Listed here are 6 point defects in crystals that contain chlorine with their change in volume per atom, maximum gap near the Fermi level and distance to the site's neighbours, all calculated with PBE using CP2K 2026.2.

```
crystal,crystal structure,defect,change in volume (%),max. gap near the Fermi level (eV),mean distance to neighbours (Å)
CsK3Cl4,C2/m,"Ba-doped, cell of 32 atoms",1.297,4.7,3.155
SrCl2,Pnnm,"Br-doped, cell of 24 atoms",1.019,4.9,3.070
Ca2AsCl,P3m1,"Cu-doped, +1.5% biaxial strain in the (0001) plane, cell of 36 atoms",0.651,1.6,2.779
AgCl,R-3m,"12.5% S, −3% biaxial strain in the (111) plane",-1.496,0.6,2.627
Cs2AgBiCl6,Fm-3m,"Si-doped, cell of 40 atoms",-2.393,1.5,2.306
Rb3Mn2Cl7,I4/mmm,7.14% O,-4.087,0.8,1.889
```

Ranked by distance to the site's neighbours, the crystals fall in exactly the same order as when ranked by change in volume per atom. At 1.297 %, the change in volume per atom of Ba-doped CsK3Cl4 is the largest in the table. The change in volume per atom of Rb3Mn2Cl7 with 7.14% O, at -4.087 %, is the smallest.